### Crystals that contain oxygen: volume per atom, band gap and density

Using optB88-vdW in VASP, the volume per atom, band gap and density were calculated for 13 crystals that contain oxygen, and the results are tabulated below. The mean atomic mass is fixed by the formula and does not depend on the calculations.

```
crystal    structure  volume per atom (Å³)  mean atomic mass (u)  band gap (eV)  density (g/cm³)
CdHgO2          Pmmn                  14.2                    86            0.0           10.087
HfPbSO2       P4/mmm                  17.5                    90            1.5            8.540
PbSeO          P2_13                  20.3                   101            0.0            8.238
TaInO4          P2/c                  12.4                    60            3.5            8.041
In2O3           R-3c                  13.1                    56            1.0            7.028
Ba2GaSbO6     P4/mmm                  13.7                    56            0.0            6.807
BaTiO3          Amm2                  13.3                    47            2.2            5.841
Ga2O3           C2/m                  10.8                    37            2.1            5.740
ScCuTeO         Pmm2                  18.4                    63            0.0            5.681
MgGeO3          Cmcm                   9.4                    29            2.5            5.095
YAlO3       P6_3/mmc                  11.9                    33            3.7            4.578
ScCuSO          Pmm2                  14.9                    39            0.2            4.375
TiO2        I4_1/amd                  11.6                    27            2.0            3.819
```

As a tendency, a larger band gap goes with a smaller volume per atom. HfPbSO2 and Ba2GaSbO6 run against this: HfPbSO2 has the larger band gap (1.5 eV against 0.0 eV), yet its volume per atom is larger, 17.5 Å³ against 13.7 Å³. A further exception is TaInO4 against Ga2O3. TaInO4 has the larger band gap (3.5 eV against 2.1 eV), yet its volume per atom, at 12.4 Å³, is larger than the 10.8 Å³ of Ga2O3.